**Point defects in crystals that contain oxygen: maximum atomic spin moment and maximum gap near the Fermi level**

Listed below are 6 point defects in crystals that contain oxygen together with their maximum atomic spin moment and maximum gap near the Fermi level. All values were calculated with PBEsol+U using VASP. The calculations were done on structures that had previously been relaxed with PBE.

| crystal | crystal structure | defect | max. spin moment of an atom (μB) | max. gap near the Fermi level (eV) |
|---|---|---|---|---|
| TiMn2SnO6 | R3 | Bi-doped, cell of 40 atoms | 4.63 | 1.465 |
| NbFeO4 | Cmmm | F-doped, cell of 36 atoms | 4.29 | 0.982 |
| FeBO3 | R-3c | Zn-doped, cell of 40 atoms | 4.27 | 2.017 |
| MgZnO2 | Cmmm | Mg vacancy, cell of 31 atoms | 0.34 | 2.234 |
| HfTi3O8 | Cmmm | Nb-doped, cell of 24 atoms | 0.31 | 2.016 |
| CaCu2O2 | I4_1/amd | 12.5% N | 0.17 | 1.341 |

Among the listed crystals, the maximum gap near the Fermi level is largest for the Mg vacancy in MgZnO2, at 2.234 eV, and smallest for F-doped NbFeO4, at 0.982 eV. Between maximum atomic spin moment and maximum gap near the Fermi level, no clear connection can be made out for these crystals. The maximum atomic spin moment of F-doped NbFeO4, 4.29 μB, is close to that of Zn-doped FeBO3, 4.27 μB. The maximum gap near the Fermi level, however, is 0.982 eV for F-doped NbFeO4 and 2.017 eV for Zn-doped FeBO3.